The maximum gap near the Fermi level and distance to the site's neighbours of 6 point defects in crystals that contain selenium follow. They were calculated with VASP, using revTPSS.

| crystal | crystal structure | defect | max. gap near the Fermi level (eV) | mean distance to neighbours (Å) |
|---|---|---|---|---|
| Mo2SeS3 | – | 16.7% P, sheet | 1.499 | 2.4196 |
| HfSe2 | – | 12.5% Br, sheet | 0.531 | 2.7862 |
| Sn3Se4S2 | – | Bi-doped, sheet, cell of 27 atoms | 1.006 | 2.7890 |
| Pb3SeS2 | P-3m1 | 8.33% Sb | 0.439 | 2.8866 |
| GeSnBi4Se8 | – | 25% Pb, sheet | 0.392 | 3.0667 |
| SnPbTeSe | R3m | 14.3% Cl | 0.223 | 3.1823 |

- Of all entries, SnPbTeSe with 14.3% Cl has the largest distance to the site's neighbours: 3.1823 Å. At the other end is Mo2SeS3 with 16.7% P, with 2.4196 Å.
- There is a negative tendency. Where the distance to the site's neighbours is larger, the maximum gap near the Fermi level is mostly smaller.
- Not every pair fits. For Bi-doped Sn3Se4S2 the distance to the site's neighbours is 2.7890 Å and the maximum gap near the Fermi level is 1.006 eV. For HfSe2 with 12.5% Br they are 2.7862 Å and 0.531 eV. The maximum gap near the Fermi level of Bi-doped Sn3Se4S2 is larger, although its distance to the site's neighbours is larger.
- Crystals that contain tin: 3 entries, mean distance to the site's neighbours 3.0127 Å. All others: mean distance to the site's neighbours 2.6975 Å.